Calculated density of states near the Fermi level, maximum shift of a host atom and defect formation energy: tantalum vacancies in crystals that contain carbon

The table below collects the density of states near the Fermi level, maximum shift of a host atom and defect formation energy for 11 tantalum vacancies in crystals that contain carbon, computed with PBE in VASP.

```
crystal     crystal structure                                      defect  DOS within 0.4 eV of the Fermi level (states/eV per atom)  max. shift of a host atom (Å)  defect formation energy (eV)
TaNbC2                   R-3m                Ta vacancy, cell of 27 atoms                                                       0.29                          0.118                           4.0
TiTaSiC3                 Imm2                Ta vacancy, cell of 29 atoms                                                       0.16                          0.175                           4.0
Ta3NbSi4C8               P3m1  Ta vacancy (site 1 of 3), cell of 47 atoms                                                       0.26                          0.136                           4.2
Ta8C5                    R-3m  Ta vacancy (4-fold site), cell of 25 atoms                                                       0.44                          0.086                           4.2
TaVC2                    R-3m                Ta vacancy, cell of 27 atoms                                                       0.39                          0.150                           4.2
Ti2Ta3NbC6                 Pm  Ta vacancy (site 1 of 3), cell of 23 atoms                                                       0.25                          0.064                           5.4
TaWC2                    Pmm2                Ta vacancy, cell of 31 atoms                                                       0.46                          0.165                           4.9
HfTa4C5                  Immm  Ta vacancy (site 1 of 2), cell of 29 atoms                                                       0.26                          0.081                           4.4
HfTa2C3                 P-3m1                Ta vacancy, cell of 23 atoms                                                       0.25                          0.072                           5.4
ZrTa2C3                 P-3m1                Ta vacancy, cell of 23 atoms                                                       0.26                          0.072                           5.5
Ta6CN2                  P-31m                Ta vacancy, cell of 26 atoms                                                       0.37                          0.148                           3.3
```

Of all the crystals here, the Ta vacancy in ZrTa2C3 gives the highest defect formation energy, 5.5 eV, and the Ta vacancy in Ta6CN2 the lowest defect formation energy, 3.3 eV. There's a trend here: go to a larger maximum shift of a host atom and the defect formation energy tends to be lower. Take the Ta vacancy in TaWC2 and the Ta vacancy in TaNbC2, though. The maximum shift of a host atom of the Ta vacancy in TaWC2 is larger, 0.165 Å to 0.118 Å, but its defect formation energy, at 4.9 eV, is higher than the 4.0 eV of the Ta vacancy in TaNbC2. Look at the Ta vacancy in TaVC2 and the Ta vacancy in Ta6CN2. Their maximum shift of a host atom is nearly the same (0.150 Å, 0.148 Å), but the defect formation energy is not: 4.2 eV for the Ta vacancy in TaVC2, 3.3 eV for the Ta vacancy in Ta6CN2.